## A table of density of states near the Fermi level and Fermi velocity for crystals that contain rhenium

Each row of the table is one of 10 crystals that contain rhenium, and the columns give the density of states near the Fermi level and Fermi velocity. These numbers were not measured but calculated, with PBEsol in FLEUR. The crystal structures used here were relaxed beforehand with a different method, r2SCAN.

| crystal | DOS within 0.2 eV of the Fermi level (states/eV per atom) | mean Fermi velocity (×10⁵ m/s) |
|---|---|---|
| VRe (CsCl type) | 0.494 | 5.3 |
| ReW3 (Immm) | 0.651 | 6.2 |
| GaCuRe2 (P4/mmm) | 0.702 | 4.9 |
| GaAuRe2 (P4/mmm) | 0.768 | 4.6 |
| ZnAgRe2 (P4/mmm) | 0.782 | 5.3 |
| GaAgRe2 (P4/mmm) | 0.871 | 4.4 |
| GaHgRe2 (P4/mmm) | 0.917 | 4.5 |
| AlAgRe2 (P4/mmm) | 0.925 | 4.1 |
| InAgRe2 (P4/mmm) | 1.099 | 4.1 |
| Co2ReGe (Heusler) | 1.746 | 1.4 |

Comparing any two crystals in the table, the one with the higher Fermi velocity will usually have the lower density of states near the Fermi level. This is a general pattern rather than a rule without exceptions. We can see an exception when we compare ZnAgRe2 with GaCuRe2. ZnAgRe2 has the higher Fermi velocity (5.3 ×10⁵ m/s against 4.9 ×10⁵ m/s), and yet its density of states near the Fermi level of 0.782 states/eV per atom is higher than the 0.702 states/eV per atom of GaCuRe2. We might expect a steady trend when one element moves down its group. In AlAgRe2 0.925 states/eV per atom, GaAgRe2 0.871 states/eV per atom, InAgRe2 1.099 states/eV per atom, however, the density of states near the Fermi level goes up at some steps and down at others.